This table records the minimum direct gap and electron affinity obtained for 16 films with (11-20) faces. All values were calculated with PBE0@PBE in GPAW 26.7.0. Before these calculations, the structures had been relaxed with r2SCAN.

<table>
<tr><th>crystal</th><th>crystal structure</th><th>film</th><th>minimum direct gap (eV)</th><th>electron affinity (eV)</th></tr>
<tr><td>NaNbO3(11-20)</td><td>R3c</td><td>11.0 Å</td><td>5.20</td><td>2.9</td></tr>
<tr><td>Cd2HgS3(11-20)</td><td>P3m1</td><td>8.3 Å</td><td>2.86</td><td>4.0</td></tr>
<tr><td>GaAs(11-20)</td><td>wurtzite</td><td>6.1 Å</td><td>2.73</td><td>3.9</td></tr>
<tr><td>CaCd2P2(11-20)</td><td>P-3m1</td><td>6.5 Å</td><td>1.75</td><td>3.4</td></tr>
<tr><td>NaInSe2(11-20)</td><td>R-3m</td><td>4.0 Å</td><td>3.72</td><td>2.8</td></tr>
<tr><td>CaGaGeH(11-20)</td><td>P3m1</td><td>8.3 Å</td><td>1.85</td><td>2.9</td></tr>
<tr><td>KNO3(11-20)</td><td>R3m</td><td>11.0 Å</td><td>6.00</td><td>2.0</td></tr>
<tr><td>Mg3Se2S(11-20)</td><td>P3m1</td><td>4.1 Å</td><td>4.53</td><td>2.6</td></tr>
<tr><td>Al2SbP(11-20)</td><td>R3m</td><td>4.1 Å</td><td>3.30</td><td>3.1</td></tr>
<tr><td>CdTe(11-20)</td><td>wurtzite</td><td>13.8 Å</td><td>2.67</td><td>3.5</td></tr>
<tr><td>InAlSb2(11-20)</td><td>P3m1</td><td>6.7 Å</td><td>2.19</td><td>3.9</td></tr>
<tr><td>MgCdSeS(11-20)</td><td>P3m1</td><td>8.3 Å</td><td>3.74</td><td>3.3</td></tr>
<tr><td>MgZnSe2(11-20)</td><td>P3m1</td><td>8.3 Å</td><td>4.09</td><td>3.0</td></tr>
<tr><td>KInS2(11-20)</td><td>R-3m</td><td>5.9 Å</td><td>3.46</td><td>2.2</td></tr>
<tr><td>BaMgC2O6(11-20)</td><td>R-3m</td><td>7.5 Å</td><td>6.51</td><td>1.7</td></tr>
<tr><td>Al4SbAs2P(11-20)</td><td>P3m1</td><td>4.1 Å</td><td>3.40</td><td>3.1</td></tr>
</table>

The calculated electron affinity was largest for Cd2HgS3(11-20) (4.0 eV) and smallest for BaMgC2O6(11-20) (1.7 eV). Electron affinity and minimum direct gap tended to move in opposite directions: where the electron affinity was larger, the minimum direct gap was mostly smaller. Against this tendency, the minimum direct gap of MgCdSeS(11-20) (3.74 eV) was larger than that of CaGaGeH(11-20) (1.85 eV), even though its electron affinity was larger (3.3 eV against 2.9 eV). The 3 crystals that contain oxygen had a mean electron affinity of 2.2 eV, the others one of 3.2 eV.